## A table of mean nearest-neighbour distance and minimum direct gap for crystals of four elements

We calculated the mean nearest-neighbour distance and minimum direct gap of 17 crystals of four elements with optB86b-vdW in VASP and list the results below.

| crystal | structure | mean nearest-neighbour distance (Å) | minimum direct gap (eV) |
|---|---|---|---|
| Al2GaInN4 | I-4 | 1.941 | 2.045 |
| Sr2TiSnO6 | Pmm2 | 2.108 | 2.773 |
| InBiTeSe2 | R3m | 2.896 | 0.488 |
| Sc3Ga3WO12 | R3 | 1.939 | 3.314 |
| TiPbSO2 | Amm2 | 2.131 | 1.323 |
| Ba2TiSnO6 | Pmm2 | 2.141 | 2.436 |
| Y2Sc5GaN8 | C222 | 2.251 | 0.353 |
| Y2Sc5InN8 | C222 | 2.255 | 0.495 |
| Ga3In3WO12 | R3 | 1.957 | 2.279 |
| MgScGaO4 | R3m | 1.978 | 3.263 |
| ScZn2CuSe4 | I-42m | 2.461 | 1.447 |
| MgCd5Te3Se3 | P3m1 | 2.702 | 0.299 |
| W2TeSe2S | P3m1 | 2.538 | 0.849 |
| NaCNO | R3m | 1.511 | 4.620 |
| Al2GaInN4 | P-42m | 1.951 | 1.876 |
| NaCSN | R3m | 1.635 | 4.195 |
| Ge4TeSeS2 | Pm | 2.547 | 0.700 |

The mean nearest-neighbour distance ranges from 1.511 Å for NaCNO to 2.896 Å for InBiTeSe2. Crystals with a larger mean nearest-neighbour distance tend to have a smaller minimum direct gap. One departure from this trend concerns Sr2TiSnO6 and Al2GaInN4 (I-4). Although the mean nearest-neighbour distance of Sr2TiSnO6 is larger (2.108 Å versus 1.941 Å), its minimum direct gap is larger (2.773 eV versus 2.045 eV). Whether every crystal listed here can actually be made is not settled by such calculations, and some are known only on paper.